Crystals that contain hafnium, density of states near the Fermi level and Fermi velocity

The 13 crystals that contain hafnium in the table are listed with their density of states near the Fermi level and Fermi velocity. These were obtained from calculations with PBEsol in SIESTA 5.4.2. The structures used here are those relaxed with r2SCAN. The mean atomic mass requires no calculation beyond the formula.

```json
[
  {"crystal": "HfVCN", "structure": "R3m", "mean atomic mass (u)": 63.86, "DOS within 0.2 eV of the Fermi level (states/eV per atom)": 0.452, "mean Fermi velocity (×10⁵ m/s)": 4.0},
  {"crystal": "HfVN2", "structure": "R-3m", "mean atomic mass (u)": 64.36, "DOS within 0.2 eV of the Fermi level (states/eV per atom)": 0.471, "mean Fermi velocity (×10⁵ m/s)": 4.4},
  {"crystal": "HfTiSiC", "structure": "R3m", "mean atomic mass (u)": 66.61, "DOS within 0.2 eV of the Fermi level (states/eV per atom)": 0.401, "mean Fermi velocity (×10⁵ m/s)": 4.8},
  {"crystal": "HfNbCN", "structure": "R3m", "mean atomic mass (u)": 74.35, "DOS within 0.2 eV of the Fermi level (states/eV per atom)": 0.331, "mean Fermi velocity (×10⁵ m/s)": 6.7},
  {"crystal": "HfMoCN", "structure": "P3m1", "mean atomic mass (u)": 75.11, "DOS within 0.2 eV of the Fermi level (states/eV per atom)": 0.677, "mean Fermi velocity (×10⁵ m/s)": 3.2},
  {"crystal": "HfMoCN", "structure": "R3m", "mean atomic mass (u)": 75.11, "DOS within 0.2 eV of the Fermi level (states/eV per atom)": 0.386, "mean Fermi velocity (×10⁵ m/s)": 5.3},
  {"crystal": "HfMoN2", "structure": "P-3m1", "mean atomic mass (u)": 75.61, "DOS within 0.2 eV of the Fermi level (states/eV per atom)": 0.285, "mean Fermi velocity (×10⁵ m/s)": 3.9},
  {"crystal": "HfMoSiC", "structure": "R3m", "mean atomic mass (u)": 78.63, "DOS within 0.2 eV of the Fermi level (states/eV per atom)": 0.363, "mean Fermi velocity (×10⁵ m/s)": 3.4},
  {"crystal": "HfTaN2", "structure": "P-6m2", "mean atomic mass (u)": 96.86, "DOS within 0.2 eV of the Fermi level (states/eV per atom)": 0.318, "mean Fermi velocity (×10⁵ m/s)": 5.0},
  {"crystal": "HfWCN", "structure": "R3m", "mean atomic mass (u)": 97.09, "DOS within 0.2 eV of the Fermi level (states/eV per atom)": 0.308, "mean Fermi velocity (×10⁵ m/s)": 6.5},
  {"crystal": "BaHfAs2", "structure": "R-3m", "mean atomic mass (u)": 116.42, "DOS within 0.2 eV of the Fermi level (states/eV per atom)": 0.175, "mean Fermi velocity (×10⁵ m/s)": 5.7},
  {"crystal": "Hf2N", "structure": "CdI2 type", "mean atomic mass (u)": 123.66, "DOS within 0.2 eV of the Fermi level (states/eV per atom)": 0.809, "mean Fermi velocity (×10⁵ m/s)": 3.0},
  {"crystal": "HfAg3", "structure": "Cu3Au type", "mean atomic mass (u)": 125.53, "DOS within 0.2 eV of the Fermi level (states/eV per atom)": 1.179, "mean Fermi velocity (×10⁵ m/s)": 3.3}
]
```

Crystals with a higher Fermi velocity mostly have a lower density of states near the Fermi level. An exception: HfMoCN (R3m), with a higher Fermi velocity than HfMoN2 (5.3 ×10⁵ m/s against 3.9 ×10⁵ m/s), has a density of states near the Fermi level of 0.386 states/eV per atom, which is higher than the 0.285 states/eV per atom of HfMoN2. The same deviation also occurs for HfVN2 and HfMoSiC. With 4.4 ×10⁵ m/s, HfVN2 has the higher Fermi velocity of the two (HfMoSiC: 3.4 ×10⁵ m/s), yet its density of states near the Fermi level of 0.471 states/eV per atom is higher than the 0.363 states/eV per atom of HfMoSiC.